## Table of effective hole mass, minimum direct gap and mean nearest-neighbour distance for crystals of three elements

This table contains effective hole mass, minimum direct gap and mean nearest-neighbour distance of 6 crystals of three elements, computed at the rVV10 level with VASP 6.6.1.

| crystal | hole mass (mₑ) | minimum direct gap (eV) | mean nearest-neighbour distance (Å) |
|---|---|---|---|
| Sc4GeTe7 (P-3m1) | 0.45 | 1.03 | 2.9258 |
| BaSnO2 (Cmc2_1) | 0.58 | 1.33 | 2.2635 |
| BiTeS2 (C2) | 0.49 | 0.54 | 2.6494 |
| Mo2SeS3 (P3m1) | 0.82 | 1.14 | 2.4608 |
| H3C3S (P2_1/c) | 0.88 | 1.35 | 1.2470 |
| GeBi2Te4 (R-3m) | 0.11 | 0.49 | 3.0964 |

Of the listed crystals, GeBi2Te4 has the largest mean nearest-neighbour distance, at 3.0964 Å, and H3C3S the smallest, at 1.2470 Å. In general, the minimum direct gap is smaller where the mean nearest-neighbour distance is larger. An exception is seen for Sc4GeTe7 and BiTeS2: Sc4GeTe7 has the larger mean nearest-neighbour distance of the two (2.9258 Å against 2.6494 Å), yet its minimum direct gap is larger (1.03 eV against 0.54 eV).